## A table of minimum direct gaps for crystals that contain oxygen

The minimum direct gaps of 16 crystals that contain oxygen were calculated with LDA in SIESTA, and the results are collected in the following table. The crystal structures used here had been relaxed beforehand with another method, r2SCAN. Only the mean atomic mass does not stem from the calculations, since the formula already determines it.

```
crystal     structure  mean atomic mass (u)  minimum direct gap (eV)
HfPbO3           Imma                 86.74                      2.2
Ba2TaInO6       Fm-3m                 66.64                      4.1
Sr2HfPbO6        Pmm2                 65.69                      1.1
Zr3SnPb2O9     P4/mmm                 63.38                      2.1
SrHfO3         P4/mbm                 62.82                      3.7
Sr2TaInO6        C2/m                 56.70                      3.8
BaCaW2O8          I-4                 56.09                      4.2
TaNbIn2O8          P2                 52.62                      3.4
HfGeO4          P-4m2                 52.52                      1.1
MgZn2Cd3O6       P31m                 49.02                      0.3
Sr2ZrSnO6       Fm-3m                 48.12                      4.0
BaCaZr2O6      P4/mmm                 45.59                      3.4
SrZrO3           P4mm                 45.37                      3.5
KTcO4          I4_1/a                 33.35                      3.4
Na3LiO2         Pn-3m                 17.98                      2.5
B2O3           Cmc2_1                 13.92                      8.7
```

Of all the crystals in the table, B2O3 has the largest minimum direct gap, 8.7 eV, and MgZn2Cd3O6 the smallest, 0.3 eV. If we compare the minimum direct gap with the mean atomic mass, no clear pattern emerges from these crystals. Among the crystals, 3 contain lead. Their mean minimum direct gap is 1.8 eV, against 3.5 eV for the others.